Calculated mean nearest-neighbour distance, ionisation energy and band gap of films with (11-20) faces

This brief records the mean nearest-neighbour distance, ionisation energy and band gap calculated for 7 films with (11-20) faces. All values came from PBEsol calculations run in GPAW.

| crystal | crystal structure | film | mean nearest-neighbour distance (Å) | ionisation energy (eV) | band gap (eV) |
|---|---|---|---|---|---|
| AlInAs2(11-20) | R3m | 6.2 Å | 2.49 | 5.188 | 0.36 |
| YNbSN2(11-20) | P-6m2 | 7.3 Å | 2.12 | 5.506 | 0.69 |
| TiSiC2(11-20) | P6_3mc | 6.4 Å | 1.87 | 4.491 | 0.83 |
| LiGaS2(11-20) | P3m1 | 7.6 Å | 2.25 | 6.061 | 1.99 |
| BN(11-20) | wurtzite | 6.4 Å | 1.49 | 6.529 | 3.55 |
| MgS2(11-20) | R-3m | 5.9 Å | 2.23 | 4.819 | 1.05 |
| MgHgSe2(11-20) | R3m | 10.7 Å | 2.56 | 5.715 | 1.17 |

Across the table, the band gap ranged from 0.36 eV for AlInAs2(11-20) to 3.55 eV for BN(11-20). The band gap mostly rose with the ionisation energy across the table. Against this, AlInAs2(11-20) had a higher ionisation energy than TiSiC2(11-20) (5.188 eV and 4.491 eV), while its band gap was smaller (0.36 eV and 0.83 eV).